All values below come from TPSS calculations in VASP 6.6.1 and give the maximum gap near the Fermi level and maximum atomic spin moment of 12 point defects in crystals that contain oxygen. The geometries are those relaxed beforehand with r2SCAN.

| crystal | crystal structure | defect | max. gap near the Fermi level (eV) | max. spin moment of an atom (μB) |
|---|---|---|---|---|
| TaInO4 | P2/c | Re-doped, cell of 24 atoms | 2.13 | 1.5 |
| SrCaTi2O6 | I-42m | Ti vacancy, cell of 39 atoms | 1.86 | 0.4 |
| MgV2O6 | C2/m | Mg-on-V antisite, cell of 27 atoms | 1.47 | 0.4 |
| CoH4Cl2O2 | C2/m | Ni-doped, cell of 36 atoms | 1.18 | 2.6 |
| Na2MoO4 | spinel | Mo vacancy, cell of 27 atoms | 1.99 | 1.2 |
| BeO | wurtzite | 4.17% P | 4.62 | 0.3 |
| ZrHfGe2O8 | I-4 | 12.5% Ga | 4.14 | 0.1 |
| GeO2 | P4_2/mnm | Ge vacancy, cell of 23 atoms | 1.78 | 0.5 |
| YNbO4 | P2_1 | Li interstitial, cell of 25 atoms | 2.53 | 0.4 |
| InBO3 | R-3c | In vacancy, cell of 39 atoms | 2.94 | 0.3 |
| RbHf2GaO6 | P4/mmm | Ga-on-Hf antisite, cell of 30 atoms | 1.80 | 0.3 |
| LiIO3 | P6_3 | F interstitial, cell of 31 atoms | 3.16 | 0.1 |

At the top in maximum gap near the Fermi level stands BeO with 4.17% P with 4.62 eV, at the bottom Ni-doped CoH4Cl2O2 with 1.18 eV. Crystals with a larger maximum gap near the Fermi level tend to have a smaller maximum atomic spin moment. Not every pair follows the rule. The maximum gap near the Fermi level of Re-doped TaInO4 is larger than that of the Mg-on-V antisite in MgV2O6, 2.13 eV against 1.47 eV, yet its maximum atomic spin moment, 1.5 μB, is larger than that of the Mg-on-V antisite in MgV2O6, 0.4 μB.